Volume per atom and band gap of crystals of space group R3m that contain selenium, calculated values

The following table gives the volume per atom and band gap for 13 crystals of space group R3m that contain selenium. These values come from r2SCAN+D3(BJ) calculations carried out in VASP.

```
crystal   volume per atom (Å³)  band gap (eV)
Bi2Te2Se                32.747           0.82
AgBiSe2                 29.816           1.41
BiSb3Se6                27.469           0.26
AlSe                    24.855           1.51
ZrSeS                   24.020           0.41
HfSeS                   23.514           0.54
WTeSe                   22.890           0.98
Ta3NbSe8                22.142           0.00
TiSeS                   20.742           0.24
WSe2                    20.579           1.15
VSe2                    20.310           0.00
GaAgSeS                 20.259           0.00
Sn4SeSO6                16.603           2.21
```

No systematic trend connects the volume per atom with the band gap in the table.